## A comparison of work function and net spin moment per atom among films with (001) faces

For each of 7 films with (001) faces, we calculated the work function and net spin moment per atom with PBE, using GPAW. The atomic positions and cell shapes had already been relaxed with PBEsol, not with the method used for these calculations.

```
crystal          crystal structure                    film  work function (eV)  net moment per atom (μB)
HfTa2V2Si4(001)                  –  13 Å, V at the surface                 5.0                     0.195
Co2PtRh(001)                     –  9 Å, Rh at the surface                 4.9                     1.296
Co2PtSi(001)                     –  9 Å, Si at the surface                 4.8                     0.656
FeB(001)                      Pnma                   4.0 Å                 4.8                     0.979
MnS(001)                 rock salt                  14.9 Å                 4.0                     2.108
Co(001)                        fcc                   6.9 Å                 3.8                     1.728
FeF2(001)                   rutile                   7.1 Å                 3.3                     1.333
```

At the two ends of the net spin moment per atom range stand MnS(001), at the top with 2.108 μB, and HfTa2V2Si4(001), at the bottom with 0.195 μB. On the whole, the larger the work function, the smaller the net spin moment per atom. The rule does not hold for every pair. Although MnS(001) has the larger work function (4.0 eV, compared with 3.3 eV for FeF2(001)), its net spin moment per atom of 2.108 μB is larger than the 1.333 μB of FeF2(001).